### Results for crystals with the Heusler structure: lattice parameter a and transverse speed of sound

For each of 17 crystals with the Heusler structure, the table gives lattice parameter a and transverse speed of sound. Values are results of PBEsol calculations carried out with Quantum ESPRESSO.

| crystal | a (Å) | transverse speed of sound (km/s) |
|---|---|---|
| YCu2Pb | 6.64 | 1.789 |
| LiAlAu2 | 6.20 | 1.804 |
| Y2TlAg | 7.34 | 1.879 |
| YInPd2 | 6.69 | 1.928 |
| TaV2W | 6.17 | 2.136 |
| Sr2AuP | 7.40 | 2.157 |
| ScInPd2 | 6.48 | 2.166 |
| LiAg2Si | 6.17 | 2.345 |
| Y2ZnCu | 6.94 | 2.380 |
| ScAlPd2 | 6.30 | 2.391 |
| ScGaCu2 | 6.09 | 2.520 |
| V2ReW | 6.05 | 2.968 |
| ScAlCu2 | 6.12 | 3.089 |
| TaAlRu2 | 6.12 | 3.460 |
| LiAl2Rh | 5.98 | 3.551 |
| VGaFe2 | 5.64 | 3.954 |
| NaLi2P | 6.20 | 3.956 |

In general, the lattice parameter a is smaller where the transverse speed of sound is higher. The relation is a tendency, not a rule. The tendency does not hold for Y2ZnCu compared with LiAlAu2. With a higher transverse speed of sound (2.380 km/s, against 1.804 km/s for LiAlAu2), Y2ZnCu has a larger lattice parameter a, 6.94 Å against 6.20 Å. Another case: with transverse speed of sound values of 3.956 km/s for NaLi2P and 2.520 km/s for ScGaCu2, NaLi2P has the higher transverse speed of sound, while its lattice parameter a of 6.20 Å is larger than the value of 6.09 Å found for ScGaCu2. The lattice parameter a ranges from 5.64 Å for VGaFe2 to 7.40 Å for Sr2AuP.